### Calculated defect formation energy, gap between filled and empty levels and maximum atomic spin moment of point defects in crystals that contain beryllium

Calculated values of the defect formation energy, gap between filled and empty levels and maximum atomic spin moment are reported here for 8 point defects in crystals that contain beryllium. All calculations used PBEsol as implemented in VASP.

```
crystal,crystal structure,defect,defect formation energy (eV),gap between filled and empty levels (eV),max. spin moment of an atom (μB)
Be4TeO7,F-43m,"Te vacancy, cell of 47 atoms",14.14,0.1,0.69
KBe2BO3F2,R32,"B vacancy, cell of 35 atoms",11.65,0.1,0.80
BeSO4,I-4,"Be vacancy, cell of 29 atoms",9.34,0.4,0.29
BeO,wurtzite,"Be vacancy, cell of 35 atoms",8.83,0.0,0.32
Be4CdSe2S3,R3m,"Be-on-S antisite (site 1 of 3), cell of 40 atoms",6.95,0.0,0.40
CsBe2BO3F2,R32,"F vacancy, cell of 35 atoms",6.66,0.6,0.14
ZnBe3O4,I-42m,"Zn vacancy, +0.5% biaxial strain in the (001) plane, cell of 31 atoms",5.11,0.3,0.39
ZnBeSe2,R3m,"H interstitial, cell of 29 atoms",1.96,0.5,0.22
```

As a rule, though not without exception, the crystals with a larger gap between filled and empty levels show a smaller maximum atomic spin moment. The tendency does not hold for the Te vacancy in Be4TeO7 compared with the Be vacancy in BeO. Although the gap between filled and empty levels of the Te vacancy in Be4TeO7 is larger, 0.1 eV as opposed to 0.0 eV, its maximum atomic spin moment of 0.69 μB is larger than the 0.32 μB of the Be vacancy in BeO.